### Calculated net spin moments per atom for crystals of space group Cc

We ran r2SCAN calculations in VASP for 11 crystals of space group Cc, and the table shows the resulting net spin moments per atom. The geometries going into these calculations come from a prior relaxation with PBE+U. The mean atomic mass column needs no calculation of its own, since the formula fixes it.

| crystal | mean atomic mass (u) | net moment per atom (μB) |
|---|---|---|
| MnP3O9 | 22 | 0.31 |
| Li3Fe3OF7 | 24 | 0.00 |
| Li2NbCr3O8 | 28 | 0.00 |
| Ca2FeCoO5 | 31 | 0.00 |
| CrCuO3 | 33 | 0.60 |
| K4CoO3 | 33 | 0.38 |
| Sr2V2CrO9 | 34 | 0.14 |
| Li2Fe3WO8 | 35 | 0.29 |
| Sr2VOF6 | 36 | 0.10 |
| Rb2V2CuO7 | 37 | 0.00 |
| Sc2CoBiO6 | 45 | 0.00 |

Knowing the net spin moment per atom of a crystal here tells you little about its mean atomic mass. The calculations do not tell us which of these crystals can be made, and a few of them have only been studied on paper.